**Results for crystals with the fluorite structure: lattice parameter a, Drude plasma energy and product of resistivity and mean free path**

The following 9 crystals with the fluorite structure are shown with lattice parameter a, Drude plasma energy and product of resistivity and mean free path. The calculations used PBEsol and were run in GPAW.

```
crystal  a (Å)  Drude plasma energy (eV)  resistivity × mean free path (×10⁻¹⁶ Ω m²)
AuSn2    6.674                     7.770                                         8.7
AuGe2    6.209                     7.727                                         8.0
CoSi2    5.327                     6.419                                         9.3
PtSn2    6.450                     5.883                                        13.9
TiSi2    5.880                     5.236                                         7.7
LuH2     4.956                     5.159                                        13.7
ScH2     4.722                     4.801                                        12.4
LaH2     5.595                     3.949                                        16.9
TiH2     4.376                     2.957                                        10.6
```

Crystals with a higher Drude plasma energy mostly have a larger lattice parameter a too. This does not hold for CoSi2 and TiSi2. CoSi2 has the higher Drude plasma energy of the two, 6.419 eV against 5.236 eV. Its lattice parameter a of 5.327 Å is smaller than the 5.880 Å of TiSi2. The table can be split by whether the crystals contain hydrogen. The 4 that do have a mean lattice parameter a of 4.912 Å. The others have a mean of 6.108 Å.